Crystals that contain potassium: mean nearest-neighbour distance and maximum zone-centre phonon frequency without LO shift

This entry collects the mean nearest-neighbour distance and maximum zone-centre phonon frequency without LO shift of 10 crystals that contain potassium. All values come from PET-OMat-S calculations run in UPET.

| crystal | structure | mean nearest-neighbour distance (Å) | max. phonon at Γ, no LO shift (cm⁻¹) |
|---|---|---|---|
| KZnCO3F | P-6m2 | 1.7067 | 1452 |
| K4PtMoF12 | R-3m | 2.2080 | 593 |
| KPS3 | C2/m | 2.2896 | 636 |
| KGe2Br5 | I4/mcm | 2.7114 | 225 |
| K4ZnP2 | R-3m | 2.8517 | 399 |
| KGeI3 | R3m | 2.9528 | 150 |
| K5AgSe3 | P-62m | 3.0133 | 160 |
| K2SnPbCl6 | P4/mmm | 3.0317 | 237 |
| KBa2PCl2 | P-6m2 | 3.2159 | 308 |
| RbKSn2I6 | P4/mmm | 3.3899 | 111 |

Of the crystals in the table, KZnCO3F has the highest maximum zone-centre phonon frequency without LO shift, at 1452 cm⁻¹, and RbKSn2I6 has the lowest, at 111 cm⁻¹. Crystals with a larger mean nearest-neighbour distance tend to have a lower maximum zone-centre phonon frequency without LO shift, though the trend is not strict. Compare KBa2PCl2 with KGeI3. The former has the larger mean nearest-neighbour distance, 3.2159 Å against 2.9528 Å, but its maximum zone-centre phonon frequency without LO shift is higher, 308 cm⁻¹ against 150 cm⁻¹.